Calculated maximum atomic spin moment and gap between filled and empty levels across point defects in crystals that contain silicon

Below are 9 point defects in crystals that contain silicon. For each one the table gives the maximum atomic spin moment and gap between filled and empty levels, as calculated with HSE06+D3(BJ) in VASP 6.6.1. For the record, PBE was used to relax the crystal structures before these values were calculated.

```
crystal,crystal structure,defect,max. spin moment of an atom (μB),gap between filled and empty levels (eV)
SiC,I-4m2,"Si vacancy, +1% biaxial strain in the (001) plane, cell of 31 atoms",0.2,0.0
MgSiN2,Pna2_1,25% B,0.3,0.0
Si2GeN4,P2_1/m,"Si vacancy (site 1 of 2), cell of 27 atoms",0.8,0.0
Si3GeSn4O16,Imm2,"Sn vacancy (site 3 of 4), cell of 23 atoms",0.7,0.3
SiGeSn2O8,Cmmm,"Sn vacancy, cell of 23 atoms",0.6,0.3
SiO2,C2,12.5% Al,0.3,0.5
Si5GeN8,I-4,"Sb-doped, cell of 28 atoms",0.2,0.7
Si4GeSnN8,Pm,"Si vacancy (site 1 of 4), cell of 27 atoms",0.6,0.9
Si3N4,I-43d,"Si vacancy, cell of 27 atoms",0.5,1.4
```

In this table, gap between filled and empty levels and maximum atomic spin moment show no clear relation to each other.